**Computed formation energy and density of states near the Fermi level for a set of crystals of space group P-6m2 that contain nitrogen**

This table contains calculated formation energy and density of states near the Fermi level for 7 crystals of space group P-6m2 that contain nitrogen. Method: PBE. Code: SIESTA. Mean atomic mass: computed from the formula, independent of the calculations.

```
crystal    formation energy (eV/atom)  mean atomic mass (u)  DOS within 0.2 eV of the Fermi level (states/eV per atom)
TaRuN2                        −0.2629                  77.5                                                       0.93
VW2N3                         −0.6795                  76.8                                                       0.50
TiNbN2                        −1.5816                  42.2                                                       0.47
Hf2Ta2CN3                     −1.2959                  96.6                                                       0.33
Nb3SiC2N2                     −0.4639                  44.9                                                       0.32
ZrTiN2                        −1.8292                  41.8                                                       0.30
La2MoN2O2                     −1.8160                  62.0                                                       0.22
```

Crystals with a higher formation energy tend to have a higher density of states near the Fermi level. The trend does not hold for Nb3SiC2N2 relative to TiNbN2: formation energy −0.4639 eV/atom against −1.5816 eV/atom, density of states near the Fermi level 0.32 states/eV per atom against 0.47 states/eV per atom. The crystal with the higher formation energy thus has the lower density of states near the Fermi level. The density of states near the Fermi level ranges from 0.22 states/eV per atom for La2MoN2O2 to 0.93 states/eV per atom for TaRuN2.